# Volume per atom, elastic constant C11 and elastic constant C33 of crystals of three elements: calculated values

This table contains 10 crystals of three elements. Their volume per atom, elastic constant C11 and elastic constant C33 were computed in UPET with PET-OMat-S.

| crystal | volume per atom (Å³) | C11 (GPa) | C33 (GPa) |
|---|---|---|---|
| CsMg4P3 (P4/mmm) | 25.6 | 86 | 41 |
| Ca3SeS2 (P-3m1) | 24.4 | 99 | 95 |
| CuAgSn (I4/mmm) | 18.5 | 102 | 132 |
| TlIr2Si2 (P-3m1) | 17.4 | 144 | 218 |
| VMoP2 (P3m1) | 13.9 | 282 | 409 |
| AlCu3Ag (R3m) | 13.8 | 171 | 198 |
| InFe2Co (P4/mmm) | 13.6 | 169 | 195 |
| TiCo8W3 (P3m1) | 12.1 | 390 | 359 |
| CoNi6Pt (R-3m) | 11.6 | 321 | 377 |
| CoNiB2 (P4/mmm) | 7.8 | 336 | 345 |

Where the elastic constant C11 is higher, the volume per atom is mostly smaller. This tendency is not followed by VMoP2 and InFe2Co. Although VMoP2 has the higher elastic constant C11 (282 GPa, compared with 169 GPa for InFe2Co), its volume per atom of 13.9 Å³ is larger than the 13.6 Å³ of InFe2Co. The elastic constant C11 ranges from 86 GPa for CsMg4P3 to 390 GPa for TiCo8W3. Averaged over the 4 crystals that contain cobalt, the elastic constant C11 is 304 GPa, while the remaining crystals average 147 GPa.